## Density and volume per atom across crystals of space group Cm

For 13 crystals of space group Cm, we calculated the density and volume per atom with PBE+D3(BJ) in the unnamed plane-wave code, and the results are gathered in the table below. The mean atomic mass is simply worked out from the formula, so it is not a result of the calculations.

| crystal | mean atomic mass (u) | density (g/cm³) | volume per atom (Å³) |
|---|---|---|---|
| VBrCl | 55.4 | 4.138 | 22.247 |
| GeSn2Se5S | 81.9 | 5.668 | 23.988 |
| TaBiS4 | 86.4 | 6.437 | 22.279 |
| Ga3In3TeSe5 | 89.7 | 5.365 | 27.753 |
| Ga3Te2Se | 90.6 | 5.377 | 27.964 |
| W3Se2S4 | 93.1 | 8.503 | 18.177 |
| HfTaSe3S | 104.7 | 7.975 | 21.808 |
| TiNbSnTe6 | 113.9 | 6.901 | 27.406 |
| InBiTe2S | 122.2 | 6.971 | 29.113 |
| BiSb3Te5Se | 129.1 | 7.012 | 30.579 |
| Bi2Sb4Te7Se2 | 130.4 | 6.975 | 31.045 |
| Bi3SbTe3Se3 | 136.8 | 7.471 | 30.416 |
| InBi4SbTe9 | 148.1 | 7.514 | 32.722 |

For the volume per atom, the two extremes are InBi4SbTe9, at 32.722 Å³, and W3Se2S4, at 18.177 Å³. There is a general tendency for the mean atomic mass to be higher in crystals whose volume per atom is larger. Not every pair follows this. Although GeSn2Se5S has a larger volume per atom than W3Se2S4 (23.988 Å³ against 18.177 Å³), its mean atomic mass is lower (81.9 u against 93.1 u). The mean volume per atom is 29.625 Å³ among the 8 crystals that contain tellurium and 21.700 Å³ among the rest.